Calculated volume per atom and density of crystals that contain niobium

We calculated the volume per atom and density of 10 crystals that contain niobium using AM05 as implemented in VASP 6.6.1, and the results are collected in the following table. Unlike the other columns, the mean atomic mass was obtained from the formula rather than from the calculations.

```
crystal             volume per atom (Å³)  density (g/cm³)  mean atomic mass (u)
Ta2NbCN2 (Amm2)                   11.459            11.95                  82.5
Nb2O5 (C2/m)                      13.916             4.53                  38.0
NbAs2 (C2/m)                      17.728             7.58                  80.9
Nb6BiSb (Pm-3)                    18.225            10.12                 111.0
Nb3C2N (P6_322)                   10.916             8.03                  52.8
Ba2HfNbO6 (P4/mmm)                14.052             7.59                  64.2
Nb2SbC (P6_3/mmc)                 15.571             8.52                  79.9
LiNbNCl (P-6m2)                   13.684             4.53                  37.3
NbW (CsCl type)                   16.377            14.03                 138.4
NbPdGe (P4/nmm)                   16.254             9.26                  90.7
```

The volume per atom and the mean atomic mass tend to increase together, so that crystals whose volume per atom is larger mostly show a higher mean atomic mass. For Ba2HfNbO6 and Ta2NbCN2 the tendency does not hold. With 14.052 Å³, the volume per atom of Ba2HfNbO6 is larger than the 11.459 Å³ of Ta2NbCN2, yet its mean atomic mass, 64.2 u, is lower than 82.5 u. The volume per atom is largest for Nb6BiSb (18.225 Å³) and smallest for Nb3C2N (10.916 Å³).

The present calculations say nothing about whether all of these crystals can be made, and some have so far been described only on paper.